Listed below are the ionisation energy, electron affinity and band gap of 17 films with (11-20) faces. All values were calculated at the PBE level, with GPAW 26.7.0 used throughout. All structures had been relaxed previously, using PBEsol.

```
crystal           crystal structure             film  ionisation energy (eV)  electron affinity (eV)  band gap (eV)
BeO(11-20)                 wurtzite            8.1 Å                   7.089                    0.36          6.724
Na3YCl6(11-20)                  R-3            3.5 Å                   6.495                    2.19          4.300
MgZnSe2(11-20)                 P3m1            6.1 Å                   5.938                    3.40          2.538
MgCdSeS(11-20)                 P3m1            6.3 Å                   6.195                    3.72          2.473
NaBiSeS(11-20)                  R3m            4.1 Å                   4.809                    2.69          2.118
CdS(11-20)                 wurtzite            8.2 Å                   6.111                    4.20          1.912
Al2GaInP4(11-20)               P3m1            9.8 Å                   5.410                    3.80          1.605
NaBiSe2(11-20)                  R3m            4.9 Å                   5.364                    3.91          1.455
Hg3Te2Se(11-20)                P3m1            4.5 Å                   4.953                    3.53          1.423
Si(11-20)                  P6_3/mmc  9.6 Å, H-capped                   4.768                    3.43          1.335
CdHgSeS(11-20)                  R3m            6.4 Å                   5.540                    4.35          1.192
Sn2TeSe(11-20)                 R-3m            4.3 Å                   4.728                    3.67          1.063
Ge2TeS(11-20)                   R3m            4.0 Å                   4.891                    3.93          0.962
Hg2SeS(11-20)                  P3m1            8.5 Å                   5.519                    4.57          0.949
Al2SbP(11-20)                   R3m            8.2 Å                   4.984                    4.08          0.908
InAuTe2(11-20)                  R3m            9.1 Å                   4.808                    4.04          0.764
InAlN2(11-20)                  P3m1            5.0 Å                   5.093                    4.36          0.730
```

The band gap ranges from 0.730 eV for InAlN2(11-20) to 6.724 eV for BeO(11-20). Crystals with a larger electron affinity tend to have a smaller band gap. A departure from this tendency is seen for CdS(11-20) and Sn2TeSe(11-20). Although the electron affinity of CdS(11-20) (4.20 eV) is larger than that of Sn2TeSe(11-20) (3.67 eV), its band gap is larger, at 1.912 eV against 1.063 eV. For MgCdSeS(11-20) relative to Si(11-20), too, the tendency is not observed. With 3.72 eV against 3.43 eV, the electron affinity of MgCdSeS(11-20) is larger, whereas its band gap of 2.473 eV is larger than the value of 1.335 eV found for Si(11-20).